### Films with (110) faces compared by minimum direct gap, electron affinity and ionisation energy

For 14 films with (110) faces, the following table gives the minimum direct gap, electron affinity and ionisation energy. All values were calculated with SCAN, using VASP. The calculations use structures that had previously been relaxed with r2SCAN.

| crystal | crystal structure | film | minimum direct gap (eV) | electron affinity (eV) | ionisation energy (eV) |
|---|---|---|---|---|---|
| SiC(110) | zinc blende | 4.6 Å, H-capped | 3.284 | 2.35 | 5.43 |
| AlSb(110) | zinc blende | 6.6 Å | 0.624 | 4.91 | 5.13 |
| NbN(110) | I4_1md | 7.1 Å | 0.217 | 2.60 | 2.79 |
| CdS(110) | zinc blende | 6.2 Å | 2.107 | 4.03 | 6.13 |
| GeO2(110) | I-42d | 7.2 Å | 2.849 | 5.60 | 8.44 |
| InAgSe2(110) | I-42d | 8.6 Å | 1.381 | 4.50 | 5.88 |
| TlCuSe2(110) | I-42d | 8.3 Å | 0.251 | 4.81 | 5.06 |
| SiO2(110) | rutile | 14.8 Å | 4.648 | 3.63 | 8.28 |
| ZnO(110) | rock salt | 15.1 Å | 0.545 | 4.82 | 5.33 |
| SiGeO4(110) | C222_1 | 15.0 Å | 4.989 | 3.69 | 8.64 |
| HgSe(110) | zinc blende | 13.0 Å | 0.400 | 5.06 | 5.46 |
| BaSe(110) | rock salt | 11.6 Å | 1.877 | 2.04 | 3.91 |
| AlP(110) | zinc blende | 9.7 Å | 1.602 | 4.59 | 5.98 |
| TiO2(110) | rutile | 13.0 Å | 2.405 | 5.35 | 7.75 |

The largest minimum direct gap in the table belongs to SiGeO4(110), at 4.989 eV, and the smallest to NbN(110), at 0.217 eV. Crystals with a higher ionisation energy mostly have a larger minimum direct gap as well. An exception is HgSe(110): its ionisation energy is higher than that of BaSe(110) (5.46 eV against 3.91 eV), yet its minimum direct gap is smaller (0.400 eV against 1.877 eV). Dividing the table into the 3 crystals that contain silicon and those that do not gives mean minimum direct gap values of 4.307 eV and 1.296 eV respectively.